Each row of the table corresponds to one of 17 crystals that contain copper and gives its volume per atom and formation energy. The values were calculated with PBE using VASP.

| crystal | structure | volume per atom (Å³) | formation energy (eV/atom) |
|---|---|---|---|
| Cu2SnAsP | P4mm | 20.18 | 0.08 |
| Cu2AgSb | P3m1 | 17.69 | 0.14 |
| CsCu4As3 | P4/mmm | 21.42 | −0.10 |
| BaCoCuAs2 | I-4m2 | 20.81 | −0.50 |
| NaCu3SO | R3m | 18.99 | −0.52 |
| Cu2Au | CdI2 type | 14.36 | 0.04 |
| AlCu3 | Cu3Au type | 12.57 | −0.18 |
| Li2Cu3F6 | C2/m | 12.60 | −1.75 |
| CuBiS2 | R3m | 24.11 | −0.10 |
| NiCuAgSn | Pmm2 | 15.61 | 0.03 |
| VMnCu3Sb4 | P6_3/mmc | 18.30 | −0.05 |
| CuSn3 | P4/mmm | 23.43 | 0.10 |
| Fe5CuSe6 | R-3 | 15.98 | −0.10 |
| CuAg5Sn2 | Pm | 18.66 | 0.01 |
| Co3Cu7Sb3 | P6_3 | 13.86 | 0.12 |
| AlGaCo2Cu2As2 | P2_1 | 14.14 | −0.15 |
| Fe2Co3Cu3 | P4mm | 11.56 | 0.09 |

Among the crystals listed, the highest formation energy belongs to Cu2AgSb (0.14 eV/atom) and the lowest formation energy to Li2Cu3F6 (−1.75 eV/atom). No clear trend connects the volume per atom with the formation energy here. With volumes per atom of 12.57 Å³ and 12.60 Å³, AlCu3 and Li2Cu3F6 are almost alike in this respect, yet their formation energies differ clearly, at −0.18 eV/atom and −1.75 eV/atom.